**Films with (11-20) faces: minimum direct gap and electron affinity**

The minimum direct gap and electron affinity given here for 9 films with (11-20) faces are calculated values, obtained with WC in SIESTA. The crystal structures had previously been relaxed with PBEsol.

| crystal | crystal structure | film | minimum direct gap (eV) | electron affinity (eV) |
|---|---|---|---|---|
| ScAlN2(11-20) | P3m1 | 8.3 Å | 2.377 | 1.82 |
| Li3AgPCl(11-20) | R3m | 10.6 Å | 1.583 | 2.77 |
| MgCdTe2(11-20) | P3m1 | 9.2 Å | 2.265 | 3.35 |
| MgCdSeS(11-20) | R3m | 6.2 Å | 2.410 | 3.58 |
| CaCd2As2(11-20) | P-3m1 | 8.7 Å | 0.569 | 3.61 |
| AlAs(11-20) | wurtzite | 8.0 Å | 1.673 | 3.80 |
| In2TeC(11-20) | R3m | 3.9 Å | 1.304 | 3.83 |
| Ga3InC3(11-20) | P-6m2 | 3.4 Å | 0.689 | 4.00 |
| Al4C3(11-20) | R-3m | 5.0 Å | 0.365 | 4.39 |

Among the crystals listed, MgCdSeS(11-20) has the largest minimum direct gap, at 2.410 eV, and Al4C3(11-20) the smallest, at 0.365 eV. In most cases, the minimum direct gap is smaller where the electron affinity is larger. The tendency is not followed by MgCdSeS(11-20) and Li3AgPCl(11-20). Although the electron affinity of MgCdSeS(11-20) is larger (3.58 eV against 2.77 eV), its minimum direct gap is larger than that of Li3AgPCl(11-20) (2.410 eV against 1.583 eV). In2TeC(11-20) and CaCd2As2(11-20) constitute a further case that runs counter to the tendency. The electron affinity is larger for In2TeC(11-20), at 3.83 eV versus 3.61 eV, whereas the minimum direct gap is larger for In2TeC(11-20) (1.304 eV) than for CaCd2As2(11-20) (0.569 eV). Averaged over the 3 crystals that contain carbon, the minimum direct gap is 0.786 eV, compared with 1.813 eV for the rest of the table. MgCdSeS(11-20) and CaCd2As2(11-20) have nearly the same electron affinity (3.58 eV and 3.61 eV), but clearly different values of minimum direct gap (2.410 eV and 0.569 eV).